Using UPET at the PET-MAD-S 1.6 level, we calculated the elastic constant C44, lattice parameter a and density of 12 crystals of space group I-4m2 that contain selenium. The table summarizes the results.

| crystal | C44 (GPa) | a (Å) | density (g/cm³) |
|---|---|---|---|
| Cd2HgSeS2 | 20 | 4.25 | 5.88 |
| MgHg4Te3Se2 | 20 | 4.52 | 7.01 |
| MgCd4Te3Se2 | 20 | 4.50 | 5.27 |
| Sc2SnSe4 | 22 | 5.60 | 4.92 |
| LiIn2BiSe2 | 22 | 4.41 | 5.57 |
| ZnHg4Se5 | 25 | 4.27 | 7.43 |
| Be2Cd3Se4S | 26 | 3.94 | 5.09 |
| ScBSe3 | 27 | 3.64 | 4.71 |
| MgZn4Te3Se2 | 32 | 4.24 | 5.10 |
| Mg2Zn3SeS4 | 35 | 3.92 | 3.51 |
| Zn5Se4S | 42 | 3.97 | 5.08 |
| Zn3Be2Se4S | 52 | 3.81 | 4.72 |

A larger lattice parameter a mostly goes with a lower elastic constant C44. Zn5Se4S departs from this trend: its lattice parameter a of 3.97 Å exceeds the 3.64 Å of ScBSe3, yet its elastic constant C44 of 42 GPa is higher than the 27 GPa of ScBSe3.